# Crystals that contain europium: mean nearest-neighbour distance, net spin moment per atom and density

Calculated values of the mean nearest-neighbour distance, net spin moment per atom and density follow for 11 crystals that contain europium. The method is PBEsol, and the program is VASP 6.6.1.

```
crystal     structure  mean nearest-neighbour distance (Å)  net moment per atom (μB)  density (g/cm³)
EuAl4          I4/mmm                                 2.71                     1.387             4.23
EuAl9PdRh       P-6m2                                 2.58                     0.599             4.55
EuVSe4       I4_1/amd                                 2.36                     1.019             5.12
SrEuSi2Ge2       Imm2                                 2.63                     1.130             5.50
EuSiSb2          P3m1                                 2.70                     1.949             5.68
Eu2Al3In         R-3m                                 3.02                     2.325             6.24
EuSnN2           P3m1                                 2.15                     1.651             7.05
EuTi2PbO6      P4/mmm                                 2.10                     0.681             7.71
KEuCu5Pd5        Cmm2                                 2.59                     0.552             8.71
EuPb3          P4/mmm                                 3.42                     0.000            11.28
EuAu3           Fm-3m                                 2.98                     1.683            15.16
```

For these crystals, the net spin moment per atom gives no clear indication of the mean nearest-neighbour distance. The net spin moment per atom is almost equal for EuSnN2 and EuAu3, at 1.651 μB and 1.683 μB. Their mean nearest-neighbour distance differs clearly: 2.15 Å against 2.98 Å.